Listed below are the linear thermal expansion coefficient at 300 K and maximum zone-centre phonon frequency without LO shift of 9 crystals that contain magnesium, as calculated using PET-OMAD-S and the UPET 0.3.1 code.

| crystal | structure | linear thermal expansion at 300 K (×10⁻⁶/K) | max. phonon at Γ, no LO shift (cm⁻¹) |
|---|---|---|---|
| MgAuSb | half-Heusler | 19 | 196.86 |
| MgH2 | rutile | 7 | 1493.27 |
| MgCd2Te2Se | P3m1 | 4 | 245.42 |
| MgCuPdSn | F-43m | 23 | 245.02 |
| MgS | P6_3mc | 4 | 385.94 |
| MgTiS3 | R-3 | 12 | 351.09 |
| LiMgPtSn | F-43m | 16 | 339.89 |
| MgAgBi | half-Heusler | 22 | 157.80 |
| MgCdSe2 | R-3m | 18 | 242.64 |

For most of the crystals, a larger linear thermal expansion coefficient at 300 K goes together with a lower maximum zone-centre phonon frequency without LO shift. One departure from the trend involves MgCuPdSn and MgAuSb: MgCuPdSn has the larger linear thermal expansion coefficient at 300 K of the two (23 ×10⁻⁶/K versus 19 ×10⁻⁶/K) but the higher maximum zone-centre phonon frequency without LO shift (245.02 cm⁻¹ versus 196.86 cm⁻¹).